Each of the 11 crystals of space group P-6m2 in the table was calculated with MACE-MPA-0 in MACE 0.3.16, and the columns give the volume per atom, elastic constant C33 and density that came out.

```
crystal,volume per atom (Å³),C33 (GPa),density (g/cm³)
GaInPt4,16.28,279.7,16.405
Au3Pd3Sn2,18.00,150.4,13.232
HfTaNi6,12.62,325.5,11.706
ScZrAg6,18.82,167.5,8.640
Mn3Al3IrSn,14.50,169.9,7.968
V3Cu3Sn2,15.17,202.9,7.946
Co2SeS,13.76,168.9,6.904
La2FeBiO6,16.44,158.7,6.450
Sc2CdPbO6,14.08,110.9,5.960
SiSn,27.63,122.6,4.412
CaMg4Mn,24.94,44.8,2.133
```

If you compare two crystals from the table, the one with the higher density usually also has the higher elastic constant C33. Compare Au3Pd3Sn2 with V3Cu3Sn2. Although Au3Pd3Sn2 has a higher density (13.232 g/cm³ versus 7.946 g/cm³), its elastic constant C33 is lower (150.4 GPa versus 202.9 GPa). HfTaNi6 has the highest elastic constant C33 in the table, at 325.5 GPa, and CaMg4Mn has the lowest elastic constant C33, at 44.8 GPa.